Formation energies of crystals of three elements

Calculations with PBEsol, run in CP2K, supplied the formation energies of the 12 crystals of three elements collected in the table below. Unlike the other columns, the mean atomic mass needs no calculation of this kind, since it comes straight from the formula.

```
crystal    structure  mean atomic mass (u)  formation energy (eV/atom)
Y2MgO4        I4/mmm                 38.02                      -3.113
HfGe3O8         C2/m                 43.70                      -2.096
ZrTi2N3         Immm                 38.16                      -1.968
Nb7MoN8         Pmmm                 53.65                      -1.094
Zn2HgO3           Cm                 63.22                      -1.025
NaLiSe2         P3m1                 46.97                      -0.784
ZrAlCu2      Heusler                 61.32                      -0.394
Ga4PN3            Pm                 43.99                      -0.345
Zn2Ni6C        Fm-3m                 54.99                      -0.215
TaCo4Mo        F-43m                 85.44                      -0.099
Ni3Au3Sn2         Pm                125.55                       0.015
NaSbP2         Fd-3m                 51.67                       0.926
```

The formation energy spans a range from -3.113 eV/atom for Y2MgO4 up to 0.926 eV/atom for NaSbP2. As a rule, crystals with a higher mean atomic mass here also have a higher formation energy, though the pattern is not without exceptions.

Not every crystal follows suit. Although Zn2HgO3 exceeds NaSbP2 in mean atomic mass, with 63.22 u against 51.67 u, its formation energy of -1.025 eV/atom is lower than that of NaSbP2, which is 0.926 eV/atom. With a mean atomic mass of 43.70 u for HfGe3O8 and 43.99 u for Ga4PN3, the two crystals are nearly matched, but their formation energy is not, at -2.096 eV/atom and -0.345 eV/atom. Taken as a group, the 3 crystals that contain oxygen reach an average formation energy of -2.078 eV/atom, whereas the rest average -0.440 eV/atom.